For 11 crystals of space group I4/mmm we calculated the elastic constant C12 and elastic constant C33 with SevenNet-l3i5, using SevenNet, and the results are collected in the following table.

```
crystal   C12 (GPa)  C33 (GPa)
AlNi2Se2       47.3         91
PtRhRu2       254.7        383
Ag8Sn          69.5        100
Ni3Os         313.6        433
Nb2Se5         55.3         44
Ni9Sn2Sb      140.2        205
Au8Sn         116.0        126
LaMg2PO2      763.0        126
TaIn2Ni       157.0        183
Sr2SiO4        89.7        238
Cr2Ga         140.3        328
```

The highest elastic constant C33 belongs to Ni3Os (433 GPa). The lowest elastic constant C33 belongs to Nb2Se5 (44 GPa). As a rule of thumb for this table, the elastic constant C33 is higher in crystals whose elastic constant C12 is higher. LaMg2PO2 and Cr2Ga go against this. Although LaMg2PO2 has the higher elastic constant C12 of the two, 763.0 GPa against 140.3 GPa, its elastic constant C33 is lower, 126 GPa against 328 GPa. A similar exception appears for TaIn2Ni and Sr2SiO4. Here the elastic constant C12 of TaIn2Ni is higher, 157.0 GPa against 89.7 GPa for Sr2SiO4, but the elastic constant C33 of TaIn2Ni is lower: 183 GPa compared with 238 GPa.